**A table of band gap, density and mean nearest-neighbour distance for crystals with the fluorite structure**

For 12 crystals with the fluorite structure, we calculate the band gap, density and mean nearest-neighbour distance with MS2, running the calculations in VASP, and collect the results in the table below. Unlike the other columns, the mean atomic mass needs no calculation beyond the formula itself.

| crystal | mean atomic mass (u) | band gap (eV) | density (g/cm³) | mean nearest-neighbour distance (Å) |
|---|---|---|---|---|
| ScH2 | 15.7 | 0.0 | 2.9 | 2.06 |
| TiH2 | 16.6 | 0.0 | 3.9 | 1.91 |
| YH2 | 30.3 | 0.0 | 4.3 | 2.25 |
| ZrO2 | 41.1 | 3.7 | 6.2 | 2.20 |
| SrF2 | 41.9 | 7.2 | 4.3 | 2.51 |
| SnF2 | 52.2 | 3.2 | 5.4 | 2.50 |
| SrCl2 | 52.8 | 6.0 | 3.1 | 3.03 |
| CeO2 | 57.4 | 2.1 | 7.2 | 2.34 |
| LuH2 | 59.0 | 0.0 | 9.5 | 2.16 |
| PbF2 | 81.7 | 4.4 | 8.1 | 2.53 |
| IrSn2 | 143.2 | 0.0 | 11.3 | 2.74 |
| AuSn2 | 144.8 | 0.0 | 9.8 | 2.88 |

Where the mean nearest-neighbour distance is larger, the mean atomic mass tends to be higher too. Compare SrF2 with LuH2. The mean nearest-neighbour distance is larger for SrF2, 2.51 Å against 2.16 Å, and still the mean atomic mass of SrF2 is lower: 41.9 u against 59.0 u. Between TiH2, at 1.91 Å, and SrCl2, at 3.03 Å, lie the mean nearest-neighbour distances of all the other crystals.